Crystals that contain antimony: calculated effective electron mass and density

Calculated values of effective electron mass and density are given below for 14 crystals that contain antimony. All were obtained with PBEsol in GPAW.

| crystal | electron mass (mₑ) | density (g/cm³) |
|---|---|---|
| CaTiSb2S6 (R3) | 1.456 | 3.80 |
| TaSbO4 (Pc) | 1.319 | 7.67 |
| Ba2SbI (P3m1) | 0.710 | 4.31 |
| NaSbS3 (R3c) | 0.405 | 3.57 |
| PbSbAsO6 (P-31c) | 0.367 | 6.74 |
| MgSiSb2 (Pna2_1) | 0.356 | 4.12 |
| Al6SbAs5 (P3m1) | 0.317 | 3.81 |
| Mg3SbP (P3m1) | 0.250 | 3.35 |
| K3Sb (P6_3/mmc) | 0.115 | 2.39 |
| K5NaSb2 (P3m1) | 0.099 | 2.42 |
| Al2InSbAs2 (I-4m2) | 0.071 | 4.59 |
| Al2Ga2SbAs3 (Amm2) | 0.058 | 4.59 |
| KZnSb (P6_3mc) | 0.047 | 3.67 |
| InAlSb2 (Cm) | 0.042 | 6.49 |

No clear relation between the effective electron mass and the density is found in this table. For TaSbO4, a density of 7.67 g/cm³ is obtained, the highest in the table. The lowest, 2.39 g/cm³, is obtained for K3Sb.